For 20 crystals that contain bismuth, the mean nearest-neighbour distance and elastic constant C11 were computed with PET-OMat-S using UPET 0.3.1, and the results are collected in the following table.

| crystal | structure | mean nearest-neighbour distance (Å) | C11 (GPa) |
|---|---|---|---|
| Al2FeBiO6 | R3 | 1.96 | 324.09 |
| LaTi2BiO6 | P4/mmm | 2.14 | 296.82 |
| Si2BiSbO8 | I-4m2 | 1.76 | 249.99 |
| Sr2GaBiO6 | Fm-3m | 2.18 | 222.62 |
| TlBiO3 | cubic perovskite | 2.34 | 191.51 |
| YFeBi2O6 | R3 | 2.14 | 166.63 |
| LaFeBiO | P4/nmm | 2.53 | 121.59 |
| BaSrHf2Pd4Bi4 | R3m | 2.81 | 108.59 |
| Al3Ga3BiAs5 | P3m1 | 2.51 | 100.60 |
| FeNi2Bi3S8 | R-3m | 2.37 | 89.32 |
| Ba2TaBiS6 | R-3 | 2.63 | 89.01 |
| LaYAu2Bi4 | P4mm | 3.16 | 81.54 |
| AuBiS2 | R-3m | 2.78 | 76.73 |
| Li4CuAgBi2 | R3m | 2.85 | 75.42 |
| AlGaBi2 | R3m | 2.80 | 68.27 |
| SrHfBiSb5 | P4/mmm | 3.26 | 66.14 |
| BaMg2Bi2 | P-3m1 | 3.11 | 58.11 |
| LiCdBi | P4/nmm | 3.04 | 53.28 |
| TlBiTe2 | R-3m | 3.25 | 49.16 |
| Cs5Sr2Bi3 | I4/mmm | 3.84 | 21.89 |

Of the crystals listed, Cs5Sr2Bi3 has the largest mean nearest-neighbour distance, 3.84 Å, and Si2BiSbO8 has the smallest mean nearest-neighbour distance, 1.76 Å. When the crystals are compared in pairs, the one with the higher elastic constant C11 usually has the smaller mean nearest-neighbour distance. This does not hold for BaSrHf2Pd4Bi4 compared with Ba2TaBiS6. With a higher elastic constant C11, 108.59 GPa versus 89.01 GPa, BaSrHf2Pd4Bi4 nonetheless has a larger mean nearest-neighbour distance, 2.81 Å versus 2.63 Å.